Data for films that contain sulfur: minimum direct gap, electron affinity and ionisation energy

This table holds calculated minimum direct gap, electron affinity and ionisation energy for 6 films that contain sulfur. I ran the calculations in VASP 6.6.1 at the MS0 level. The crystal structures come from an earlier relaxation with HSE06.

| crystal | crystal structure | film | minimum direct gap (eV) | electron affinity (eV) | ionisation energy (eV) |
|---|---|---|---|---|---|
| Ga4CdSb4S(11-20) | R3m | 8.6 Å | 1.2 | 3.888 | 4.88 |
| InAg2BS4(100) | I-4 | 13.9 Å | 1.7 | 3.646 | 5.31 |
| BeAg2SnS4(100) | I-4 | 14.1 Å | 1.8 | 3.748 | 5.50 |
| Ag3AsS4(100) | Pmn2_1 | 7.7 Å | 1.9 | 4.014 | 5.95 |
| YS2(010) | C2/m | 8.5 Å | 2.5 | 2.744 | 5.23 |
| Mg2CdSeS2(010) | Cmc2_1 | 10.7 Å | 3.1 | 3.337 | 6.39 |

Crystals with a higher ionisation energy mostly have a larger minimum direct gap as well. The tendency does not hold for BeAg2SnS4(100) and YS2(010). The ionisation energy of BeAg2SnS4(100) is higher (5.50 eV against 5.23 eV), but its minimum direct gap (1.8 eV) is smaller than that of YS2(010) (2.5 eV). Of the crystals listed, Mg2CdSeS2(010) has the largest minimum direct gap (3.1 eV) and Ga4CdSb4S(11-20) the smallest minimum direct gap (1.2 eV).